# Table of electron affinity, ionisation energy and minimum direct gap for films with (11-20) faces

The following 11 films with (11-20) faces were calculated with revPBE, using SIESTA 5.4.2. For each crystal the table shows the electron affinity, ionisation energy and minimum direct gap. Structural relaxation was done beforehand with PBEsol.

| crystal | crystal structure | film | electron affinity (eV) | ionisation energy (eV) | minimum direct gap (eV) |
|---|---|---|---|---|---|
| ZnHgTeSe(11-20) | R3m | 6.5 Å | 3.776 | 5.2 | 1.42 |
| ZrSiC2(11-20) | P6_3mc | 8.2 Å | 2.359 | 3.3 | 1.02 |
| MgSnAs2(11-20) | R3m | 4.3 Å | 3.917 | 5.3 | 1.40 |
| Rb4PdPtC4(11-20) | P-3m1 | 8.0 Å | 1.020 | 2.0 | 0.96 |
| CdHgTeS(11-20) | R3m | 8.7 Å | 3.822 | 5.2 | 1.42 |
| VAlC2(11-20) | P6_3mc | 6.6 Å | 3.712 | 4.2 | 0.62 |
| InCuO2(11-20) | R-3m | 5.0 Å | 3.867 | 4.3 | 0.44 |
| AgInTe2(11-20) | R3m | 6.6 Å | 4.282 | 4.5 | 0.58 |
| Si2Ge3Sn(11-20) | P3m1 | 8.1 Å, H-capped | 3.067 | 4.4 | 1.36 |
| VGaC2(11-20) | P6_3mc | 6.6 Å | 3.465 | 3.9 | 0.49 |
| Tl3AsSe3(11-20) | R3m | 9.7 Å | 3.231 | 4.4 | 1.18 |

The electron affinity ranges from 1.020 eV for Rb4PdPtC4(11-20) to 4.282 eV for AgInTe2(11-20). Crystals with a larger electron affinity mostly have a higher ionisation energy as well, though this is a tendency and not a strict rule. Compare VAlC2(11-20) with Si2Ge3Sn(11-20). Although VAlC2(11-20) has the larger electron affinity (3.712 eV versus 3.067 eV), its ionisation energy of 4.2 eV is lower than the 4.4 eV of Si2Ge3Sn(11-20). InCuO2(11-20) and ZnHgTeSe(11-20) do not follow the tendency either. Although the electron affinity of InCuO2(11-20) is larger (3.867 eV versus 3.776 eV), InCuO2(11-20) has an ionisation energy that is lower than that of ZnHgTeSe(11-20), 4.3 eV versus 5.2 eV. If we separate out the 4 crystals that contain carbon, their mean electron affinity comes to 2.639 eV, against 3.709 eV for the rest.